Densities of states near the Fermi level of crystals that contain antimony

Calculations with PBEsol in CP2K give the densities of states near the Fermi level shown here. The set holds 17 crystals that contain antimony. The geometry was not relaxed here. That step used r2SCAN beforehand. One column is different. The mean atomic mass comes from the formula, not from the calculations.

```
crystal             DOS within 0.2 eV of the Fermi level (states/eV per atom)  mean atomic mass (u)
Lu3Sb2S (P-3m1)                                                          0.27                   133
In2Ag2Au3Sb3 (Pm)                                                        0.34                   140
InBSb2 (P3m1)                                                            0.24                    92
Al4Sb2PN (R3m)                                                           0.14                    50
V3Sb2 (R-3m)                                                             0.88                    79
ZrRuSb (P31m)                                                            0.49                   105
Ta3Sb2 (R-3m)                                                            0.59                   157
InAg2SbO5 (P4mm)                                                         0.52                    59
In2BSb3 (P-3m1)                                                          0.44                   101
Zr2GaSb3 (P-4m2)                                                         0.37                   103
B4Sb2PN (R3m)                                                            0.07                    41
HfNi2Sb (P6_3/mmc)                                                       0.71                   104
LiFeSb (P4/nmm)                                                          0.48                    62
Ga2SbAs (P3m1)                                                           0.04                    84
Ga3In2Sb5 (R3m)                                                          0.04                   105
In8AuSb (C222)                                                           0.45                   124
Cd6Sb3As (R-3m)                                                          0.36                   111
```

Knowing the mean atomic mass of a crystal here does not help predict its density of states near the Fermi level.